Calculated formation energy, minimum direct gap, density and mean nearest-neighbour distance of crystals of space group R-3m

The table lists the formation energy, minimum direct gap, density and mean nearest-neighbour distance of 13 crystals of space group R-3m, calculated with PBE in VASP 6.6.1.

```
crystal,formation energy (eV/atom),minimum direct gap (eV),density (g/cm³),mean nearest-neighbour distance (Å)
Li7AgO4,-1.4349,2.63,2.371,1.832
Sr2HN,-0.6168,1.80,3.926,2.662
CaHgI2F2,-1.6692,2.44,4.002,2.352
Na3CuI4,-1.0008,1.75,4.225,3.123
SrMgI4,-1.2801,2.16,4.279,3.028
RbLi6BiO6,-1.7087,1.50,4.566,2.078
YSc2Al2N5,-1.4573,1.43,4.602,2.191
CuBiBr4,-0.4254,0.74,5.489,2.559
Y6ScInN8,-1.4831,0.90,5.921,2.408
Y3Ga2N5,-0.9283,0.92,6.183,2.323
LaAgTe2,-0.9368,1.63,6.573,3.145
CdPbS2,-0.5120,1.13,6.699,2.830
TlBiSe2,-0.4504,0.24,7.703,3.068
```

Values of density range from 2.371 g/cm³ for Li7AgO4 to 7.703 g/cm³ for TlBiSe2. A larger minimum direct gap mostly goes with a lower density, though not in every case. The trend does not hold for LaAgTe2 and CuBiBr4, among others: LaAgTe2 has the larger minimum direct gap of the two (1.63 eV against 0.74 eV) but a higher density (6.573 g/cm³ against 5.489 g/cm³). The same kind of exception is seen for CdPbS2 relative to Y6ScInN8. The minimum direct gap of CdPbS2 is larger at 1.13 eV versus 0.90 eV, yet its density of 6.699 g/cm³ is higher than the 5.921 g/cm³ found for Y6ScInN8.